**The band gap, formation energy and mean nearest-neighbour distance of crystals that contain bromine from calculation**

Collected below are the band gap, formation energy and mean nearest-neighbour distance of 10 crystals that contain bromine, obtained from r2SCAN calculations carried out with VASP. As for the mean atomic mass, it follows from the formula alone and is not a product of the calculations.

| crystal | structure | band gap (eV) | formation energy (eV/atom) | mean atomic mass (u) | mean nearest-neighbour distance (Å) |
|---|---|---|---|---|---|
| RbSe3Br | R3m | 1.20 | -0.485 | 80 | 2.736 |
| Rb2PbPBr | Cmmm | 0.00 | -0.723 | 98 | 3.044 |
| K2GeBr6 | P4/mnc | 1.30 | -1.341 | 70 | 2.706 |
| CsGeBr3 | R3m | 1.51 | -1.357 | 89 | 2.829 |
| Mg4AsBrCl4 | Amm2 | 3.02 | -1.631 | 39 | 2.505 |
| K2YAgBr6 | Fm-3m | 3.75 | -1.834 | 75 | 3.007 |
| Li6VBr4Cl4 | I4/mmm | 2.44 | -1.873 | 37 | 2.566 |
| Y2Br3N | Ibam | 3.38 | -2.187 | 72 | 2.584 |
| Cs3YBr6 | Fm-3m | 4.77 | -2.203 | 97 | 3.156 |
| CaBr2 | fluorite | 4.36 | -2.348 | 67 | 3.090 |

Crystals with a larger band gap tend to have a lower formation energy. A comparison of RbSe3Br with Rb2PbPBr runs the other way. With 1.20 eV against 0.00 eV, the band gap of RbSe3Br is larger, while its formation energy, -0.485 eV/atom against -0.723 eV/atom, is higher. Of the crystals listed, Cs3YBr6 has the largest band gap, at 4.77 eV, and Rb2PbPBr the smallest, at 0.00 eV.